Using the unnamed code with r2SCAN+D3(BJ)-ATM, we computed the minimum direct gap, density and mean nearest-neighbour distance of 17 crystals that contain sulfur. The table summarizes the results. No calculation is needed for the mean atomic mass, which the formula fixes.

```
crystal          minimum direct gap (eV)  mean atomic mass (u)  density (g/cm³)  mean nearest-neighbour distance (Å)
LaLuS3 (Pnma)                      2.611                 82.01            5.660                               2.6771
Sn3Se4S2 (C2/m)                    1.387                 81.79            5.323                               2.6344
SnSeS (P2/m)                       1.325                 76.58            5.097                               2.6237
BiSbS3 (P2_1/m)                    1.019                 85.38            5.444                               2.5989
HfSeS (P3m1)                       1.935                 96.51            6.679                               2.5845
GaInS3 (R32)                       1.199                 56.14            4.662                               2.4752
LaAgSO (P3m1)                      0.329                 73.71            5.580                               2.4109
ZnAg2SnS4 (I-4)                    0.975                 66.01            4.832                               2.3922
ZrSO (P4/nmm)                      1.160                 46.43            5.642                               2.3737
MgZnS2 (Pmc2_1)                    3.358                 38.45            3.058                               2.3553
ZrS3 (P2_1/m)                      1.548                 46.85            3.708                               2.3365
GaS (P6_3/mmc)                     2.281                 50.89            3.890                               2.3273
Ta2S5 (C2/c)                       0.713                 74.60            5.835                               2.3049
Cu2S (P4_32_12)                    1.173                 53.05            6.138                               2.2660
Cu2GeS3 (Cc)                       0.480                 49.32            4.538                               2.2385
CsCSN (Pnma)                       4.735                 47.75            3.042                               1.7850
SeC2S2N2 (Pnma)                    2.602                 27.88            2.386                               1.4621
```

Crystals with a higher mean atomic mass tend to have a higher density as well. Compare Sn3Se4S2 and Cu2S: Sn3Se4S2 has the higher mean atomic mass, 81.79 u against 53.05 u, yet its density of 5.323 g/cm³ is lower than the 6.138 g/cm³ found for Cu2S. More room per atom explains why Sn3Se4S2 is less dense than Cu2S despite its heavier atoms. The volume per atom is 25.517 Å³ for Sn3Se4S2 and 14.353 Å³ for Cu2S.

Whether every one of these crystals can actually be made is not settled by such calculations. Some of them exist only on paper.